Crystals that contain gallium with their computed minimum direct gaps

We calculated the minimum direct gaps for 12 crystals that contain gallium using LDA (VWN) in FLEUR MaX-R8.1, and the results are gathered in the table. The geometries used here come from an earlier relaxation with PBEsol, not with the method that produced the tabulated values. Keep in mind that the mean atomic mass is simply worked out from the formula and is not an output of the calculations.

| crystal | structure | minimum direct gap (eV) | mean atomic mass (u) |
|---|---|---|---|
| Al2GaSb3 | P3m1 | 0.373 | 81.5 |
| GaBiO3 | P6_3/mmc | 1.700 | 65.3 |
| Al2GaAs3 | P3m1 | 0.930 | 58.1 |
| Ga2InP3 | I-4m2 | 1.019 | 57.9 |
| Al2GaAs2P | P3m1 | 1.242 | 50.8 |
| AlGaInP3 | P3m1 | 0.973 | 50.7 |
| GaInO3 | P6_3/mmc | 1.727 | 46.5 |
| Y2ScGaN4 | R3m | 1.285 | 43.6 |
| YZnGaO4 | R3m | 2.484 | 41.1 |
| Al2GaP3 | P3m1 | 1.924 | 36.1 |
| AlGaO3 | R3c | 3.974 | 28.9 |
| Al2GaN3 | P3m1 | 3.032 | 27.6 |

Looking down the table, you will see that a lower mean atomic mass mostly comes with a larger minimum direct gap, although not in every case. GaBiO3 runs against this trend. Its minimum direct gap is larger than that of AlGaInP3 (1.700 eV against 0.973 eV), yet its mean atomic mass is higher (65.3 u against 50.7 u).